Below are 11 crystals that contain lutetium. For each, the table gives effective electron mass, maximum zone-centre phonon frequency without LO shift, minimum optical phonon frequency and minimum direct gap, calculated with PBEsol in VASP 6.6.1.

| crystal | structure | electron mass (mₑ) | max. phonon at Γ, no LO shift (cm⁻¹) | min. optical phonon at Γ (cm⁻¹) | minimum direct gap (eV) |
|---|---|---|---|---|---|
| LuInN2 | I4_1/amd | 0.141 | 498.7 | 117.6 | 1.1 |
| LuVS4 | I4_1/amd | 0.495 | 517.9 | -47.1 | 0.7 |
| LuSc3N4 | P-43m | 0.795 | 602.1 | 166.1 | 2.3 |
| LuSc2InN4 | P2/m | 0.234 | 609.9 | 108.6 | 0.6 |
| LuCuBrN | P3m1 | 0.330 | 614.7 | -44.3 | 1.9 |
| LuGaO3 | R3m | 0.243 | 675.5 | 60.5 | 1.4 |
| Lu2ScAlO6 | C2/m | 0.545 | 723.9 | -69.3 | 3.8 |
| LaLuAl2O6 | Imm2 | 0.840 | 746.4 | -62.1 | 4.4 |
| LuGaO3 | Imm2 | 0.315 | 762.0 | -108.5 | 3.3 |
| LuGa2BiO6 | P4/mmm | 0.320 | 772.5 | -190.1 | 2.4 |
| LuYH6O6 | P-6 | 0.506 | 3650.5 | -136.3 | 3.7 |

The largest effective electron mass belongs to LaLuAl2O6 (0.840 mₑ). The smallest effective electron mass belongs to LuInN2 (0.141 mₑ). Crystals with a larger minimum direct gap mostly have a larger effective electron mass as well. The trend is not strict. Take LuGaO3 (Imm2) and LuVS4. LuGaO3 (Imm2) has the larger minimum direct gap, 3.3 eV against 0.7 eV. But its effective electron mass is smaller, 0.315 mₑ against 0.495 mₑ. Look at the signs in this table. A negative frequency here stands for an imaginary one. Imaginary frequencies mean the structure is not stable in this form.